Each row of the table is one of 8 sheets that contain selenium, and the columns give the ionisation energy, electron affinity and band gap. These numbers were not measured but calculated, with PBE0@PBE in GPAW. Before these calculations, the crystal structures had been relaxed with r2SCAN+D3(BJ).

| crystal | form | ionisation energy (eV) | electron affinity (eV) | band gap (eV) |
|---|---|---|---|---|
| Hf2Se3S | 2 layers | 6.5 | 4.40 | 2.057 |
| WSeS | 2 layers | 5.1 | 2.77 | 2.363 |
| WSe2 | 4 layers | 5.4 | 3.19 | 2.227 |
| SnSeS | single layer | 7.0 | 4.63 | 2.413 |
| Bi2Se3 | 3 layers | 6.1 | 4.73 | 1.415 |
| Zr2Se3S | 3 layers | 6.5 | 4.50 | 2.030 |
| As2Se3 | 3 layers | 6.2 | 3.28 | 2.906 |
| InSe | 3 layers | 6.1 | 3.48 | 2.628 |

In this table, a higher ionisation energy mostly comes with a larger electron affinity. We should read this as a tendency, since not every pair of crystals follows it. One exception is given by Hf2Se3S and Bi2Se3, with values of ionisation energy of 6.5 eV and 6.1 eV and values of electron affinity of 4.40 eV and 4.73 eV. Here the crystal with the higher ionisation energy, Hf2Se3S, has the smaller electron affinity. The ionisation energy spans a range from 5.1 eV for WSeS up to 7.0 eV for SnSeS. These are the lowest and highest values in the table.